Listed below are 11 crystals of two elements together with their density and density of states near the Fermi level, as calculated with PW91 using SIESTA 5.4.2.

\begin{tabular}{lrr}
\hline
crystal & density (g/cm³) & DOS within 0.2 eV of the Fermi level (states/eV per atom) \\
\hline
ScAu2 (I4/mmm) & 13.176 & 0.4 \\
Mg5Au (R32) & 4.328 & 0.3 \\
TaO2 (rutile) & 9.862 & 0.4 \\
TaAl3 (I4/mmm) & 6.805 & 0.2 \\
TiH (P4\_2/mmc) & 4.047 & 0.6 \\
MoP (WC type) & 7.166 & 0.4 \\
AuPd3 (Cu3Au type) & 13.416 & 1.3 \\
InCu (P4/mmm) & 8.237 & 0.4 \\
IrRu (R-3m) & 17.205 & 0.9 \\
Li2Al (Cmcm) & 1.361 & 0.3 \\
YPt (Pnma) & 10.614 & 0.6 \\
\hline
\end{tabular}

The density ranges from 1.361 g/cm³ for Li2Al to 17.205 g/cm³ for IrRu. The table shows a tendency for the density of states near the Fermi level to be higher in crystals whose density is higher. ScAu2 and TiH run against this tendency. ScAu2 has the higher density of the two (13.176 g/cm³ and 4.047 g/cm³), while its density of states near the Fermi level is lower (0.4 states/eV per atom and 0.6 states/eV per atom). Although the density of ScAu2 (13.176 g/cm³) is close to that of AuPd3 (13.416 g/cm³), their density of states near the Fermi level differs clearly: 0.4 states/eV per atom against 1.3 states/eV per atom.